Here you'll find 9 crystals of space group P-1. For each, the minimum direct gap, formation energy and effective hole mass were calculated with r2SCAN in VASP.

```
crystal	minimum direct gap (eV)	formation energy (eV/atom)	hole mass (mₑ)
Al2SiO5	6.8	-3.261	2.407
ZrHfSiGeO8	2.1	-2.963	1.727
ZrSi2GeO8	3.2	-2.736	1.621
HfSi2GeO8	3.5	-2.788	1.566
TiSi2GeO8	2.2	-2.712	1.476
Si2GeSnO8	3.3	-2.320	1.363
Zr7P4O8	1.1	-2.610	1.152
LiV4BiO12	1.8	-2.383	1.048
Zr7As4O8	0.8	-2.552	0.755
```

There is a general tendency here: the formation energy is mostly lower where the effective hole mass is larger. Compare Si2GeSnO8 with Zr7As4O8. Although the effective hole mass of Si2GeSnO8 is larger (1.363 mₑ against 0.755 mₑ), its formation energy is higher, at -2.320 eV/atom against -2.552 eV/atom.

The 6 crystals that contain silicon have a mean formation energy of -2.797 eV/atom, the others one of -2.515 eV/atom. Here the formation energy falls steadily as one element moves down its group: TiSi2GeO8 -2.712 eV/atom, ZrSi2GeO8 -2.736 eV/atom, HfSi2GeO8 -2.788 eV/atom. The highest formation energy in the table belongs to Si2GeSnO8, at -2.320 eV/atom, and the lowest formation energy belongs to Al2SiO5, at -3.261 eV/atom. Calculations like these don't show whether all of these crystals can actually be made, and some of them exist only on paper.